Computed density of states near the Fermi level and Fermi velocity for a set of crystals of space group P4/mmm

The table lists 8 crystals of space group P4/mmm with their density of states near the Fermi level and Fermi velocity, calculated with LDA+SOC in FLEUR MaX-R8.1. The calculations used structures previously relaxed with PBEsol. The mean atomic mass is not a calculated result. It follows from the formula.

| crystal | DOS within 0.2 eV of the Fermi level (states/eV per atom) | mean Fermi velocity (×10⁵ m/s) | mean atomic mass (u) |
|---|---|---|---|
| InAuAs2 | 0.49 | 8.4 | 115.41 |
| InTlAs2 | 0.41 | 7.8 | 117.26 |
| ZrNbCN | 0.36 | 7.9 | 52.54 |
| GaInAs2 | 0.38 | 8.9 | 83.60 |
| LiInO | 0.16 | 7.3 | 45.92 |
| HfNbCN | 0.34 | 8.2 | 74.35 |
| TiNbCN | 0.36 | 7.5 | 41.70 |
| Al2CuRu | 0.30 | 6.6 | 54.64 |

Crystals with a higher density of states near the Fermi level mostly have a higher Fermi velocity as well. InTlAs2 and HfNbCN run against this. InTlAs2 has the higher density of states near the Fermi level (0.41 states/eV per atom against 0.34 states/eV per atom), but its Fermi velocity, 7.8 ×10⁵ m/s, is lower than the 8.2 ×10⁵ m/s of HfNbCN. The Fermi velocity of GaInAs2, 8.9 ×10⁵ m/s, is the highest Fermi velocity in the table. At the other end stands Al2CuRu with 6.6 ×10⁵ m/s. A steady rise in the Fermi velocity is found down the group in TiNbCN 7.5 ×10⁵ m/s, ZrNbCN 7.9 ×10⁵ m/s, HfNbCN 8.2 ×10⁵ m/s.